Below are the volume per atom, density and density of states near the Fermi level of 6 crystals of three elements. None of these values is measured: each was calculated with PBE, using VASP.

| crystal | volume per atom (Å³) | density (g/cm³) | DOS within 0.2 eV of the Fermi level (states/eV per atom) |
|---|---|---|---|
| In3AsN2 (P3m1) | 20.0 | 6.2 | 0.167 |
| Mg2TiB6 (C2/m) | 9.2 | 3.2 | 0.238 |
| ZnAl4Cu (I422) | 15.7 | 4.2 | 0.282 |
| AgAu2Pd (F-43m) | 17.3 | 14.6 | 0.303 |
| SrHgBi (P6_3/mmc) | 33.2 | 8.3 | 0.473 |
| CrWN (P4/nmm) | 10.8 | 12.8 | 0.523 |

- CrWN has the highest density of states near the Fermi level in the table, at 0.523 states/eV per atom, whereas the lowest density of states near the Fermi level belongs to In3AsN2, at 0.167 states/eV per atom.
- As the density of states near the Fermi level becomes higher, the density mostly becomes higher too, with some exceptions.
- The trend does not hold everywhere. Compare Mg2TiB6 and In3AsN2, with a density of states near the Fermi level of 0.238 states/eV per atom and 0.167 states/eV per atom respectively. Although Mg2TiB6 has the higher density of states near the Fermi level, its density of 3.2 g/cm³ is lower than the 6.2 g/cm³ found for In3AsN2.